# Crystals that contain zirconium: density and minimum optical phonon frequency

Below are the density and minimum optical phonon frequency of 14 crystals that contain zirconium. All values come from calculations with r2SCAN+D3(BJ) in VASP.

\begin{tabular}{lrrr}
\hline
crystal & structure & density (g/cm³) & min. optical phonon at Γ (cm⁻¹) \\
\hline
ZrTe2 & R-3m & 6.1 & 15.42 \\
ZrSnTe4 & P-3m1 & 6.3 & 19.49 \\
ZrS2 & R-3m & 3.7 & 21.22 \\
ZrSnSe4 & P-3m1 & 5.6 & 22.68 \\
ZrSnSe2S2 & P3m1 & 4.9 & 25.00 \\
ZrSnS4 & P-3m1 & 4.1 & 27.70 \\
ZrTiSe2S2 & P3m1 & 4.5 & 29.33 \\
ZrPtSe2S2 & P3m1 & 6.4 & 29.40 \\
ZrTiS4 & P-3m1 & 3.5 & 34.53 \\
ZrI4 & P-43m & 4.2 & 36.38 \\
ZrTiS6 & Pm & 3.5 & 70.28 \\
ZrS3 & P2\_1/m & 3.7 & 83.38 \\
ZrTe2 & CdI2 type & 6.2 & 104.03 \\
ZrSe2 & CdI2 type & 5.4 & 116.55 \\
\hline
\end{tabular}

At 116.55 cm⁻¹, the minimum optical phonon frequency of ZrSe2 is the highest in the set. That of ZrTe2 (R-3m), 15.42 cm⁻¹, is the lowest. The minimum optical phonon frequency gives no clear indication of the density here.